We calculate the maximum atomic spin moments of 9 crystals of two elements with SCAN in VASP 6.6.1, and the table below gives the results. A relaxation with PBEsol provides the crystal structures for these calculations. The mean atomic mass does not come from the calculations: it follows from the formula.

```
crystal             max. spin moment of an atom (μB)  mean atomic mass (u)
NiPd (P4/mmm)                                  0.867                    83
VO2 (Pnma)                                     1.094                    28
Co3N (P6_322)                                  1.250                    48
MoO2 (fluorite)                                1.810                    43
CoIr (R-3m)                                    1.873                   126
Co3Ir (Cu3Au type)                             1.958                    92
FeNi (CsCl type)                               3.030                    57
Fe2O3 (R-3c)                                   3.326                    32
MnO (R-3m)                                     4.434                    35
```

In this table, maximum atomic spin moment and mean atomic mass show no clear relation. NiPd gives the smallest maximum atomic spin moment we find in this table, 0.867 μB, while MnO gives the largest maximum atomic spin moment, 4.434 μB.